The following table gives calculated values for the elastic constant C11 and electronic permittivity of 17 crystals that contain chlorine. All values come from PBEsol calculations performed in Quantum ESPRESSO.

```
crystal              C11 (GPa)  electronic relative permittivity
Na3LiCl4 (P-43m)            21                             2.218
Rb3BrCl2 (P-3m1)            25                             2.462
Rb4HCl3 (P4/mmm)            27                             2.503
KHCl2 (I4/mcm)              31                             2.613
CsRbICl (P4mm)              20                             2.613
NaLiCl2 (P4/mmm)            53                             2.764
Cs2NaYCl6 (Fm-3m)           43                             2.850
Cs2NaInCl6 (Fm-3m)          43                             2.977
BaNa4S2Cl2 (P4/mmm)         34                             3.113
Li6NCl3 (P-3m1)             82                             3.562
LaCl3 (P6_3/m)              50                             3.914
Sr3PCl3 (Pm-3m)             91                             4.442
Sr3SbCl3 (Pm-3m)            75                             4.528
Mg3PCl3 (Pm-3m)            112                             4.638
Ca2AsCl (P3m1)              62                             5.176
AgCl (rock salt)            78                             5.497
Tl2BrCl (P4/mmm)            43                             6.264
```

A higher elastic constant C11 is usually accompanied by a higher electronic permittivity in this table. Not every crystal fits. Li6NCl3 has a higher elastic constant C11 than Tl2BrCl (82 GPa against 43 GPa), but a lower electronic permittivity (3.562 against 6.264). Averaged over the 3 crystals that contain rubidium, the elastic constant C11 is 24 GPa. For the remaining crystals the average is 58 GPa. The elastic constant C11 is highest for Mg3PCl3, with 112 GPa, and lowest for CsRbICl, with 20 GPa.